## Computed cohesive energy and bulk modulus of selected crystals of two elements

Using PBEsol in the unnamed plane-wave code, I worked out the cohesive energy and bulk modulus for 7 crystals of two elements, and these calculated values make up the table below.

```
crystal,structure,cohesive energy (eV/atom),bulk modulus (GPa)
Ta2H,C222,6.94,214
WP2,C2/m,6.14,204
AlPd,CsCl type,5.02,171
CoSb,NiAs type,4.68,152
LuSi,Cmcm,5.65,103
SrF2,fluorite,5.47,73
Li2S,antifluorite,3.60,42
```

The data suggest that the cohesive energy tends to increase with the bulk modulus, even if not every crystal follows this. AlPd and LuSi are a case where the tendency fails, since AlPd has the higher bulk modulus (171 GPa compared with 103 GPa) but a cohesive energy that is lower (5.02 eV/atom compared with 5.65 eV/atom).